The table collects calculated density, band gap and volume per atom for 14 crystals of space group I-4m2. The method was LDA, and the program GPAW 26.7.0. Note the difference in kind: the mean atomic mass comes from the formula, not from the calculations.

\begin{tabular}{lrrrr}
\hline
crystal & density (g/cm³) & band gap (eV) & mean atomic mass (u) & volume per atom (Å³) \\
\hline
MgHg2Te3 & 6.81 & 0.2 & 134.7 & 32.9 \\
Zn2HgTe2Se & 6.86 & 0.2 & 110.9 & 26.9 \\
Ga3Sb2As & 5.66 & 0.0 & 87.9 & 25.8 \\
ZnHg2SeS2 & 7.20 & 0.0 & 101.6 & 23.4 \\
GaGeSbSe4 & 6.08 & 0.0 & 82.9 & 22.6 \\
Al3As2P & 3.36 & 1.3 & 43.6 & 21.6 \\
Zn2BeSe3 & 5.28 & 2.0 & 62.8 & 19.8 \\
Al2InAs2N & 4.98 & 0.0 & 55.4 & 18.5 \\
Ge5C & 5.65 & 0.0 & 62.5 & 18.4 \\
CeFeRuP2 & 8.18 & 0.0 & 71.8 & 14.6 \\
GeSnO4 & 6.00 & 1.5 & 42.6 & 11.8 \\
ScNbGe2O8 & 5.20 & 3.3 & 34.3 & 10.9 \\
Sc2AsPO8 & 4.19 & 4.3 & 27.0 & 10.7 \\
TaAlSi2O8 & 5.68 & 3.9 & 32.7 & 9.6 \\
\hline
\end{tabular}

There is a tendency for mean atomic mass and volume per atom to go together: a higher mean atomic mass generally comes with a larger volume per atom. The tendency has exceptions. One is CeFeRuP2, which has a higher mean atomic mass than Al3As2P (71.8 u against 43.6 u) but a volume per atom of 14.6 Å³, smaller than the 21.6 Å³ of Al3As2P.